## Density, formation energy and mean nearest-neighbour distance of crystals that contain scandium

The following table gives the density, formation energy and mean nearest-neighbour distance of 9 crystals that contain scandium, as calculated with SevenNet-0+D3(BJ) in SevenNet 0.13.0.

| crystal | density (g/cm³) | formation energy (eV/atom) | mean nearest-neighbour distance (Å) |
|---|---|---|---|
| YScInN3 (Cmmm) | 6.22 | -1.281 | 2.30 |
| YScAlN3 (I4mm) | 4.81 | -1.576 | 2.08 |
| ScAlN2 (I4_1/amd) | 4.18 | -1.679 | 2.02 |
| ScAl2GaO6 (Cm) | 4.41 | -2.866 | 1.89 |
| LaScPbO4 (I4mm) | 7.28 | -2.870 | 2.14 |
| LiScO2 (I4_1/amd) | 3.48 | -3.140 | 2.11 |
| Ca2ScTaO6 (P4/mmm) | 5.16 | -3.176 | 2.11 |
| SrLaScO4 (I4mm) | 5.46 | -3.404 | 2.15 |
| La2ScAlO6 (R-3) | 6.15 | -3.550 | 2.03 |

Among these crystals, La2ScAlO6 had the lowest formation energy (-3.550 eV/atom) and YScInN3 the highest (-1.281 eV/atom). For these crystals, the formation energy was not a useful guide to the density, as the two showed no clear relation.

Averaged over the 6 crystals that contain oxygen, the formation energy was -3.168 eV/atom, compared with -1.512 eV/atom for the remaining crystals. For LiScO2 and Ca2ScTaO6, the formation energy nearly coincided (-3.140 eV/atom against -3.176 eV/atom), but the density did not (3.48 g/cm³ against 5.16 g/cm³).